Using r2SCAN+rVV10 as implemented in VASP, the density of states near the Fermi level and maximum atomic spin moment were calculated for 8 crystals of space group R3m. The results are shown below. The atomic positions and cell shapes come from an earlier relaxation with rev-vdW-DF2.

```
crystal  DOS within 0.2 eV of the Fermi level (states/eV per atom)  max. spin moment of an atom (μB)
Mn2AsBr                                                       0.36                              3.76
Mn2SbBr                                                       0.35                              3.66
VGe2Bi                                                        0.33                              1.76
CrCuIN                                                        0.46                              3.28
Co2NF                                                         0.29                              2.04
FeSnS3                                                        0.45                              1.61
Fe2AsI                                                        0.42                              2.93
MnSnS3                                                        0.27                              3.45
```

The maximum atomic spin moment ranges from 1.61 μB for FeSnS3 up to 3.76 μB for Mn2AsBr. Comparing the maximum atomic spin moment and the density of states near the Fermi level column, we find no clear trend between them. Averaged over the 3 crystals that contain manganese, the maximum atomic spin moment is 3.62 μB, against 2.32 μB for the remaining crystals.